# Crystals that contain manganese: Sommerfeld coefficient and maximum lasting d-shell moment

Calculations with PBEsol+DMFT, performed in w2dynamics, yield the Sommerfeld coefficient and maximum lasting d-shell moment of the 10 crystals that contain manganese listed below. The structures used here are those obtained earlier by relaxation with PBEsol. The calculations assume a paramagnet at 600 K. The mean atomic mass given in the table is not a result of the calculations but follows directly from the chemical formula.

```
crystal,structure,Sommerfeld coefficient γ (mJ/(K²·mol of atoms)),max. lasting moment of a d shell (μB),mean atomic mass (u)
MnB,I4_1/amd,11.8,1.1,32.9
MnB,Cmcm,9.0,1.1,32.9
MnAl2,P4/mmm,6.3,1.1,36.3
Mn5CoSi6,Immm,10.8,1.2,41.8
Mn5B2,C2/c,5.5,0.9,42.3
Mn2FeNi,P2/m,11.2,1.5,56.1
Mn4SiGe3,R3,7.5,0.9,58.2
Mn3Ge,Pm-3n,11.8,1.0,59.4
MnGe2,I4/mcm,7.7,1.2,66.7
Mn3FeRu12,Im-3m,6.6,1.5,89.6
```

The Sommerfeld coefficient gives no reliable indication of the maximum lasting d-shell moment in this set.